# Table of maximum shift of a host atom and defect formation energy for point defects in crystals that contain copper

The values below are calculated, not measured. They give the maximum shift of a host atom and defect formation energy of 9 point defects in crystals that contain copper, from MACE-MPA-0 runs in MACE.

| crystal | crystal structure | defect | max. shift of a host atom (Å) | defect formation energy (eV) |
|---|---|---|---|---|
| AlCu | P2_1/m | Al-on-Cu antisite (12-fold site), cell of 32 atoms | 0.16 | 0.7 |
| CuScO2 | R-3m | H interstitial, cell of 29 atoms | 0.20 | 0.4 |
| CuPd2Sn | Pmmm | H interstitial, cell of 33 atoms | 0.03 | 0.0 |
| Ba2CuHgO4 | P4/mmm | Hg interstitial, cell of 33 atoms | 0.20 | 1.5 |
| CuAg2Mo2 | I4mm | Ag-on-Cu antisite, cell of 25 atoms | 0.08 | 0.5 |
| NaCu4S4 | P-3m1 | S-on-Cu antisite (3-fold site), cell of 36 atoms | 0.15 | 2.0 |
| Al4NiCu2 | R3m | Ni-on-Al antisite (site 3 of 4), cell of 28 atoms | 0.12 | −0.7 |
| LiCuO | Cmme | Li-on-Cu antisite, cell of 24 atoms | 0.18 | −1.5 |
| Al4CuRu | I422 | Ru vacancy, cell of 23 atoms | 0.07 | 2.7 |

The defect formation energy does not follow the maximum shift of a host atom in any clear way here. Of the crystals here, 3 contain oxygen. For them the mean maximum shift of a host atom is 0.19 Å, against 0.10 Å for the others.

Each defect is neutral, and its energy is for exchange of atoms with the pure elements.